Using the unnamed code with r2SCAN+SOC, we computed the work function and density of states near the Fermi level of 9 films with (010) faces, and the table reports the results. Relaxation of the crystal structures had been carried out earlier, with r2SCAN.

\begin{tabular}{lrrrr}
\hline
crystal & crystal structure & film & work function (eV) & DOS within 0.2 eV of the Fermi level (states/eV per atom) \\
\hline
Cu2GeTe3(010) & Imm2 & 12.6 Å & 4.6 & 0.2 \\
VW3(010) & Cmmm & 8.9 Å & 4.9 & 0.8 \\
ThWB4(010) & Cmmm & 14.4 Å & 3.1 & 0.3 \\
TiTaSi4(010) & Amm2 & 7.1 Å & 4.8 & 0.4 \\
Ti2SiGe(010) & C2/m & 5.4 Å & 4.1 & 0.8 \\
ThReB4(010) & Cmmm & 9.5 Å & 3.1 & 0.3 \\
SiSn2Pb(010) & P2\_1/m & 8.9 Å & 4.5 & 0.3 \\
TiNb2N3(010) & Cmcm & 15.3 Å & 3.7 & 0.4 \\
ZrHfTiN3(010) & Imm2 & 8.9 Å & 2.2 & 0.4 \\
\hline
\end{tabular}

The largest work function in the table belongs to VW3(010) (4.9 eV), and the smallest to ZrHfTiN3(010) (2.2 eV). Within this table, the density of states near the Fermi level and the work function show no clear relation. Taking only the 3 crystals that contain silicon, the mean work function comes to 4.5 eV. Over all other entries it is 3.6 eV.